Calculated shear modulus, density, elastic constant C11 and elastic constant C12 for crystals that contain oxygen

We calculated the shear modulus, density, elastic constant C11 and elastic constant C12 of 13 crystals that contain oxygen with PET-OMat-S, using UPET, and collected the results in the table below.

```
crystal            structure  shear modulus (GPa)  density (g/cm³)  C11 (GPa)  C12 (GPa)
Ca2MgNiO6             P4/mmm                 19.6            3.714     201.04       59.5
Ba2MgHgO4             P4/mmm                 20.5            6.035     105.13       45.0
LiZnPO4                  I-4                 28.0            3.227      90.22       37.1
CdSn3O4                Pm-3m                 31.2            6.916     140.10       64.9
SrFeSnAsO6                R3                 42.4            5.342     153.31       72.7
Fe2NiO3               I4/mmm                 42.6            5.909     210.71      101.8
ZnFeC2O6                 R-3                 51.7            4.009     229.26       89.4
MgO              zinc blende                 52.7            2.723     150.51       94.8
ZnNiC2O6                 R-3                 60.4            4.237     259.01       92.0
BaCaMn2O6              Fm-3m                 82.2            5.308     208.23       71.2
Ca2TiCoO6             P4/mmm                 87.4            4.248     280.79       90.4
Ba2VAsO6              P4/mmm                 88.9            6.169     244.95       93.2
ScAlO3      cubic perovskite                126.6            4.111     384.74      117.6
```

The extremes of the density were 6.916 g/cm³ for CdSn3O4 and 2.723 g/cm³ for MgO. No clear relation between the density and the shear modulus was found in this table. Averaged over the 3 crystals that contain barium, the density was 5.837 g/cm³. The remaining crystals averaged 4.444 g/cm³.